Crystals of space group P4mm compared by Poisson's ratio, density of states near the Fermi level and elastic constant C12

For 11 crystals of space group P4mm, the Poisson's ratio, density of states near the Fermi level and elastic constant C12 below were calculated with PBEsol in the unnamed code.

| crystal | Poisson's ratio | DOS within 0.2 eV of the Fermi level (states/eV per atom) | C12 (GPa) |
|---|---|---|---|
| AlCuIrRu | 0.31 | 0.86 | 168.7 |
| TiTaV2Ge2 | 0.38 | 0.45 | 218.2 |
| CuPtIrRu | 0.27 | 0.70 | 127.3 |
| Nb2Si2CN | 0.26 | 0.33 | 171.9 |
| IrRuSiGe | 0.38 | 0.47 | 129.6 |
| Al3CoNiPt | 0.33 | 0.48 | 138.2 |
| NbAlRhRu | 0.32 | 0.63 | 151.9 |
| HfV3CN3 | 0.26 | 0.76 | 235.1 |
| TaAlCoRu | 0.31 | 0.57 | 189.1 |
| W2Si3Ge | 0.17 | 0.12 | 126.5 |
| TiCuRuW | 0.31 | 0.47 | 199.4 |

The highest elastic constant C12 belongs to HfV3CN3, at 235.1 GPa, and the lowest elastic constant C12 to W2Si3Ge, at 126.5 GPa. Here the density of states near the Fermi level does not follow the elastic constant C12 in any clear pattern.